This table presents the maximum atomic spin moment, gap between filled and empty levels and distance to the site's neighbours of 6 point defects in crystals that contain beryllium. The values were computed with r2SCAN using the unnamed code.

\begin{tabular}{lrrrrr}
\hline
crystal & crystal structure & defect & max. spin moment of an atom (μB) & gap between filled and empty levels (eV) & mean distance to neighbours (Å) \\
\hline
BeAg2SnSe4 & I-4 & Cl-doped, cell of 32 atoms & 0.20 & 0.31 & 2.006 \\
CsBe2BO3F2 & R32 & P-doped, cell of 36 atoms & 0.21 & 1.94 & 1.826 \\
BeSiN2 & Pna2\_1 & In-doped, cell of 32 atoms & 0.23 & 0.00 & 2.058 \\
BeO & wurtzite & 6.25\% P & 0.31 & 1.07 & 2.001 \\
BeTe & zinc blende & Sn-doped, cell of 54 atoms & 0.34 & 0.00 & 2.510 \\
BeS & zinc blende & Si-doped, cell of 54 atoms & 0.50 & 0.00 & 2.254 \\
\hline
\end{tabular}

A larger distance to the site's neighbours is usually accompanied by a smaller gap between filled and empty levels in this table.